# Computed values for nitrogen interstitials in crystals that contain nitrogen: density of states near the Fermi level and defect formation energy

For each of 7 nitrogen interstitials in crystals that contain nitrogen, the table gives the density of states near the Fermi level and defect formation energy as calculated with LDA in VASP.

```
crystal,crystal structure,defect,DOS within 0.4 eV of the Fermi level (states/eV per atom),defect formation energy (eV)
TiN,I4/mmm,"N interstitial, −4.5% biaxial strain in the (001) plane, cell of 33 atoms",0.336,5.06
Ta6CN2,P312,"N interstitial, cell of 28 atoms",0.374,-1.08
MoN,P6_3/mmc,"N interstitial, cell of 33 atoms",0.365,2.91
HfN,rock salt,"N interstitial, cell of 33 atoms",0.277,7.26
WMo3N4,P-6m2,"N interstitial, cell of 33 atoms",0.360,2.67
NbN,WC type,"N interstitial, cell of 37 atoms",0.184,7.12
TaMoN2,P-3m1,"N interstitial, cell of 37 atoms",0.348,2.89
```

- Where the defect formation energy is higher, the density of states near the Fermi level is generally lower.
- The N interstitial in MoN is an exception: its defect formation energy is higher than that of the N interstitial in WMo3N4 (2.91 eV against 2.67 eV), yet its density of states near the Fermi level is higher (0.365 states/eV per atom against 0.360 states/eV per atom).
- A nearly identical defect formation energy need not mean a similar density of states near the Fermi level, as the N interstitial in HfN (7.26 eV, 0.277 states/eV per atom) and the N interstitial in NbN (7.12 eV, 0.184 states/eV per atom) show.
- At 0.374 states/eV per atom, the density of states near the Fermi level of the N interstitial in Ta6CN2 is the highest in the table. The density of states near the Fermi level of the N interstitial in NbN, at 0.184 states/eV per atom, is the lowest.

Each defect is neutral. Its energy is given for exchange of atoms with the pure elements.